Crystals of space group R3m and their effective electron mass, mean nearest-neighbour distance and band gap

For 16 crystals of space group R3m, effective electron mass, mean nearest-neighbour distance and band gap were calculated with VASP 6.6.1 at the r2SCAN+rVV10 level, and the results are collected below. The mean atomic mass is not a calculated result but follows from the formula.

```
crystal    mean atomic mass (u)  electron mass (mₑ)  mean nearest-neighbour distance (Å)  band gap (eV)
As2Te2S                      87                 0.1                               2.7311          0.503
HgSnS2                       96                 0.2                               2.5923          0.520
AsPTe2Se                     88                 0.1                               2.7500          0.521
SbAsTe2Se                   106                 0.4                               2.8904          0.540
Sb2TeSeS                     96                 0.8                               2.8750          0.545
NbBiC2                       81                 0.4                               2.1332          0.560
ScGeSbS4                     53                 1.0                               2.5584          0.566
CdPbSeS                     108                 0.2                               2.8244          0.980
MoSe2                        85                 0.6                               2.5306          0.999
Ga2CS                        46                 0.3                               2.0615          1.105
MgPbS2                       74                 0.5                               2.5342          1.435
MgZnBrN                      46                 0.2                               2.2811          1.670
Zn3CdSeS3                    60                 0.2                               2.3766          1.996
KNbO3                        36                 0.7                               2.0701          2.608
Mg3CdSeS3                    45                 0.2                               2.4729          2.920
BN                           12                 0.5                               1.4446          4.613
```

At 4.613 eV, the band gap of BN is the largest in the set, while As2Te2S comes lowest with 0.503 eV. Crystals with a higher mean atomic mass mostly have a smaller band gap, though not in every case. Against this trend, CdPbSeS has a higher mean atomic mass than As2Te2S (108 u and 87 u), but its band gap of 0.980 eV is larger than the 0.503 eV of As2Te2S.